The following table contains 9 crystals of space group P4/mmm. For each, the mean nearest-neighbour distance and density were computed with PBEsol in VASP.

| crystal | mean nearest-neighbour distance (Å) | density (g/cm³) |
|---|---|---|
| LiAgO | 2.062 | 6.2 |
| Sr2SnPbO6 | 2.218 | 6.9 |
| MgPb3O4 | 2.234 | 8.8 |
| WMoSe6 | 2.442 | 5.4 |
| Al8NiCuW2 | 2.550 | 5.6 |
| Rb2AlTlCl6 | 2.725 | 3.4 |
| K2LiBiCl6 | 2.753 | 2.8 |
| Sn2AsP | 2.809 | 6.4 |
| CdHg2SnTe2S2 | 2.865 | 8.0 |

The mean nearest-neighbour distance ranges from 2.062 Å for LiAgO to 2.865 Å for CdHg2SnTe2S2. Sorting the crystals by density does not bring out any consistent trend in the mean nearest-neighbour distance.